**Energy above the bulk, effective hole mass and band gap for sheets that contain sulfur**

Here we look at 6 sheets that contain sulfur. Their energy above the bulk, effective hole mass and band gap were calculated with rVV10, using VASP, and are collected in the table.

| crystal | form | energy above the bulk (J/m²) | hole mass (mₑ) | band gap (eV) |
|---|---|---|---|---|
| InS | 2 layers | 0.3 | 2.758 | 1.01 |
| Ge2SeS | 3 layers | 0.5 | 0.583 | 1.10 |
| SnS2 | single layer | 0.4 | 0.487 | 1.43 |
| MoTeS | 2 layers | 0.5 | 2.357 | 0.81 |
| HfS2 | 2 layers | 0.4 | 0.269 | 1.28 |
| Th2SeS5 | 2 layers | 0.3 | 0.838 | 1.40 |

If we order the crystals by band gap, the effective hole mass mostly falls along the list. A case that runs against it is InS, whose band gap of 1.01 eV exceeds the 0.81 eV of MoTeS, while its effective hole mass of 2.758 mₑ is larger than the value for MoTeS, 2.357 mₑ. The effective hole mass ranges from 0.269 mₑ for HfS2 up to 2.758 mₑ for InS.